### The maximum zone-centre phonon frequency without LO shift, formation energy, shear modulus and bulk modulus of crystals that contain nickel, calculated

Calculated values of maximum zone-centre phonon frequency without LO shift, formation energy, shear modulus and bulk modulus follow for 13 crystals that contain nickel. Method: MACE-MPA-0. Program: MACE 0.3.16.

```
crystal             max. phonon at Γ, no LO shift (cm⁻¹)  formation energy (eV/atom)  shear modulus (GPa)  bulk modulus (GPa)
Fe2CoNiB2 (Fmm2)                                  505.74                      −0.254               120.91                 229
CoNiSiS4 (Cm)                                     353.29                      −0.409                33.72                  71
ZnNi (CsCl type)                                  214.31                      −0.241                38.20                 139
Cd2Co3Ni3C2 (P4mm)                                512.13                       0.087                68.98                 169
FeNi3Pt4 (P-4m2)                                  235.58                      −0.122                81.63                 234
Fe2CoNi (Pmm2)                                    234.44                       0.026                57.34                 162
CoNi2Ru (P3m1)                                    252.61                       0.113               102.58                 208
ZnCdFeNi (Pmm2)                                   223.90                       0.165                33.97                 104
Al7Ni (C2/m)                                      323.11                      −0.095                27.07                  94
Mn2FeNi9 (Cmmm)                                   270.39                      −0.120               100.58                 199
MnFe2Ni5 (C222)                                   275.77                      −0.041                89.28                 170
Al2Co3Ni2Cu3 (Pm)                                 458.29                       0.036                66.23                 156
Ni2SeS (P-6m2)                                    214.19                      −0.242                11.81                 119
```

ZnCdFeNi has the highest formation energy in the table, at 0.165 eV/atom, and CoNiSiS4 the lowest, at −0.409 eV/atom. Knowing the shear modulus of a crystal in this table says little about its formation energy. CoNiSiS4 (33.72 GPa) and ZnCdFeNi (33.97 GPa) are close in shear modulus, yet their formation energy values, −0.409 eV/atom and 0.165 eV/atom, differ clearly.